Computed elastic constant C33, minimum optical phonon frequency and maximum zone-centre phonon frequency without LO shift of crystals that contain carbon

Below are 14 crystals that contain carbon. Their elastic constant C33, minimum optical phonon frequency and maximum zone-centre phonon frequency without LO shift come from SevenNet-0 calculations carried out in SevenNet.

\begin{tabular}{lrrr}
\hline
crystal & C33 (GPa) & min. optical phonon at Γ (cm⁻¹) & max. phonon at Γ, no LO shift (cm⁻¹) \\
\hline
VFeC (P3m1) & 262.62 & 187.41 & 531.3 \\
ScTaC2 (R-3m) & 368.26 & 153.64 & 714.8 \\
TiMo2CN2 (P-6m2) & 665.14 & 110.80 & 588.9 \\
Hf8C5 (R-3m) & 278.34 & 108.90 & 666.9 \\
TiCr2MoC2 (P4mm) & 417.83 & 107.25 & 760.2 \\
Zr2HfCN2 (I4mm) & 478.28 & 103.58 & 573.4 \\
NbMoSiC (P-6m2) & 270.24 & 75.63 & 525.8 \\
Hf4C3O (R-3m) & 344.47 & 65.05 & 606.4 \\
Hf6AlC7 (R-3m) & 388.92 & 53.11 & 737.2 \\
ScNbInC (P6\_3mc) & 180.75 & 40.46 & 523.1 \\
Nb6AsC5 (P-31m) & 290.19 & 35.62 & 652.1 \\
Zr2TiC (P6\_3/mmc) & 129.81 & 30.10 & 536.2 \\
TaNb3CN3 (P3m1) & 333.57 & 29.92 & 633.7 \\
Si5Ge2PbC4 (P3m1) & 62.65 & 19.01 & 829.6 \\
\hline
\end{tabular}

Sorting the crystals by maximum zone-centre phonon frequency without LO shift gives no clear pattern in their elastic constant C33. Of all entries, Si5Ge2PbC4 has the highest maximum zone-centre phonon frequency without LO shift (829.6 cm⁻¹) and ScNbInC has the lowest (523.1 cm⁻¹).